## Density of states near the Fermi level and mean nearest-neighbour distance for a set of crystals that contain tantalum

The density of states near the Fermi level and mean nearest-neighbour distance in this table were calculated for 14 crystals that contain tantalum with r2SCAN. The calculations were run in GPAW 26.7.0.

```
crystal      structure  DOS within 0.2 eV of the Fermi level (states/eV per atom)  mean nearest-neighbour distance (Å)
TaW3Mo2             Cm                                                      0.384                                2.744
Ta2NbMoC2         P3m1                                                      0.330                                2.165
TaSi2           P6_222                                                      0.330                                2.570
TaNb3C4           C2/m                                                      0.349                                2.229
Ta3Cu       Cu3Au type                                                      1.081                                2.867
Ba2TaPO6        P4/mmm                                                      0.045                                2.160
TaMo              Cmmm                                                      0.697                                2.748
TaRh6W          P4/mmm                                                      0.584                                2.712
Ta2Cu3Ag          P3m1                                                      0.604                                2.686
ZrTa3C4           Cmmm                                                      0.291                                2.240
ZrTaWN3           P3m1                                                      0.432                                2.184
Hf3TaC4          Pm-3m                                                      0.162                                2.297
Hf2TiTaSi4        Pmmm                                                      0.486                                2.625
TaAl3             Cmmm                                                      0.451                                2.730
```

Ta3Cu shows the highest density of states near the Fermi level in the table (1.081 states/eV per atom), while the lowest belongs to Ba2TaPO6 (0.045 states/eV per atom). Taken as a whole, the table shows a tendency for the mean nearest-neighbour distance to be larger in crystals whose density of states near the Fermi level is higher. For ZrTaWN3 (density of states near the Fermi level 0.432 states/eV per atom, mean nearest-neighbour distance 2.184 Å) and TaSi2 (density of states near the Fermi level 0.330 states/eV per atom, mean nearest-neighbour distance 2.570 Å), the tendency fails: the higher density of states near the Fermi level belongs to ZrTaWN3, yet its mean nearest-neighbour distance is smaller.